This table covers 10 crystals of space group Amm2. For each, it gives the mean nearest-neighbour distance and formation energy. We calculated them with PBEsol in the unnamed code.

```
crystal     mean nearest-neighbour distance (Å)  formation energy (eV/atom)
TiMnFeO5                                   1.88                      -2.037
ScBi3Se2O4                                 2.36                      -1.482
TaNbAl6                                    2.70                      -0.378
SrCaSn2O6                                  2.12                      -2.224
Mg14AlGa                                   3.06                      -0.007
Ti2Al5Ag                                   2.74                      -0.308
AlWSe3S                                    2.39                      -0.402
Nb6B3C                                     2.19                      -0.609
Mg14GaW                                    2.98                       0.140
Ca4InAuN2                                  2.46                      -0.776
```

The mean nearest-neighbour distance is largest for Mg14AlGa, at 3.06 Å. It is smallest for TiMnFeO5, at 1.88 Å. The mean nearest-neighbour distance and the formation energy tend to rise together. A larger mean nearest-neighbour distance usually goes with a higher formation energy. ScBi3Se2O4 and Nb6B3C break the pattern. The mean nearest-neighbour distance is 2.36 Å for ScBi3Se2O4 and 2.19 Å for Nb6B3C. The formation energy is -1.482 eV/atom for ScBi3Se2O4 and -0.609 eV/atom for Nb6B3C, so that of ScBi3Se2O4 is lower.

Calculations of this kind cannot tell whether each crystal can be made. Some of them are known only on paper.